The table lists the band gap on the k-point mesh and maximum atomic spin moment of 8 crystals of space group Fm-3m, which we calculate with PBE+U in VASP. A gap below 0.1 eV counts as zero.

| crystal | gap on the k-point mesh (eV) | max. spin moment of an atom (μB) |
|---|---|---|
| Eu3Ag8Pd12P6 | 0.00 | 6.74 |
| Na2LiCrF6 | 4.21 | 2.90 |
| Gd6Al16Os7 | 0.00 | 6.95 |
| Rb2CrAgF6 | 2.85 | 2.93 |
| Ba2MnReO6 | 0.00 | 4.56 |
| CsCr3F10 | 0.49 | 3.00 |
| Rb2InFeF6 | 1.94 | 4.38 |
| Eu6Zn15Al8Si | 0.00 | 6.71 |

Crystals with a larger band gap on the k-point mesh mostly have a smaller maximum atomic spin moment. A case that does not fit is the comparison of Rb2InFeF6 (band gap on the k-point mesh 1.94 eV, maximum atomic spin moment 4.38 μB) with CsCr3F10 (band gap on the k-point mesh 0.49 eV, maximum atomic spin moment 3.00 μB), where the larger band gap on the k-point mesh is accompanied by a larger maximum atomic spin moment.